# Table of surface energy relative to the bulk and H2 and electron affinity for films with (001) faces

The table lists surface energy relative to the bulk and H2 and electron affinity for 6 films with (001) faces. All values were calculated with PBE in GPAW.

| crystal | crystal structure | film | surface energy against bulk and H2 (J/m²) | electron affinity (eV) |
|---|---|---|---|---|
| SiGeSn2(001) | C2/m | 22.5 Å, H-capped | 0.71 | 4.3 |
| Sn(001) | diamond | 8.3 Å, H-capped | 0.63 | 4.3 |
| Ge(001) | diamond | 17.3 Å, H-capped | 0.63 | 4.1 |
| SiGe(001) | Pnma | 6.8 Å, H-capped | 0.21 | 3.6 |
| Si(001) | diamond | 6.8 Å, H-capped | 0.47 | 3.6 |
| Si2Ge(001) | C2/m | 4.5 Å, H-capped | 0.32 | 3.3 |

The table shows a tendency. As the surface energy relative to the bulk and H2 grows, the electron affinity mostly grows as well. Compare Si2Ge(001) with SiGe(001). The surface energy relative to the bulk and H2 of Si2Ge(001) is higher: 0.32 J/m² against 0.21 J/m². The electron affinity of Si2Ge(001) is smaller: 3.3 eV against 3.6 eV.